Listed below are the electron affinity, ionisation energy and band gap of 6 films with (010) faces. All values were calculated with HLE16 in VASP. Prior to these calculations, the structures were relaxed with HSE06.

| crystal | crystal structure | film | electron affinity (eV) | ionisation energy (eV) | band gap (eV) |
|---|---|---|---|---|---|
| NiWO4(010) | P2/c | 16.9 Å | 9.1 | 9.6 | 0.520 |
| HfO2(010) | Pnma | 9.9 Å | 5.2 | 9.1 | 3.953 |
| AlGa2As2P(010) | Imm2 | 17.8 Å | 4.6 | 6.5 | 1.935 |
| SrZnO2(010) | Pnma | 6.6 Å | 2.8 | 6.2 | 3.398 |
| Al3Ga3Sb2As3P(010) | Cm | 18.4 Å | 4.6 | 6.1 | 1.529 |
| SrCa4O5(010) | C2/m | 5.1 Å | 1.6 | 3.9 | 2.330 |

NiWO4(010) has the largest electron affinity in the table (9.1 eV), and SrCa4O5(010) has the smallest electron affinity (1.6 eV). As a tendency, a larger electron affinity is found together with a higher ionisation energy. SrZnO2(010) runs against this tendency: its ionisation energy is higher than that of Al3Ga3Sb2As3P(010) (6.2 eV vs. 6.1 eV), but its electron affinity is smaller (2.8 eV vs. 4.6 eV).